Data: bulk modulus, volume per atom and elastic constant C33 of crystals of space group R-3m

Below are bulk modulus, volume per atom and elastic constant C33 for 16 crystals of space group R-3m. The values were computed with PET-OMat-S+D3(BJ), using UPET 0.3.1.

```
crystal	bulk modulus (GPa)	volume per atom (Å³)	C33 (GPa)
Cs2BrCl	12	45.19	16
Bi2Te3	41	33.85	54
Bi2S3	36	25.55	39
SrMgSe2	54	24.69	93
MgGa2Se4	30	24.10	36
Sc2Se3	39	23.45	54
Mg2PI	48	22.69	76
GaP	74	20.32	179
BaNb2P2O11	80	15.01	96
BP	162	11.46	401
ZrGe5N8	201	10.72	376
Ge5SnN8	205	10.58	453
TaVO4	252	9.94	334
Ti3Si3N8	249	9.59	468
MgGeN2	179	9.42	435
Si3Ge3N8	266	9.09	631
```

Of the crystals listed, Cs2BrCl has the largest volume per atom and Si3Ge3N8 the smallest. The table shows a tendency toward a lower elastic constant C33 in crystals with a larger volume per atom. One exception: Bi2Te3, with volume per atom 33.85 Å³, has an elastic constant C33 of 54 GPa, while MgGa2Se4, with volume per atom 24.10 Å³, has 36 GPa. So Bi2Te3 has the larger volume per atom but its elastic constant C33 is higher. Of the crystals listed, 5 contain nitrogen. Their mean volume per atom is 9.88 Å³, against 23.30 Å³ for the others.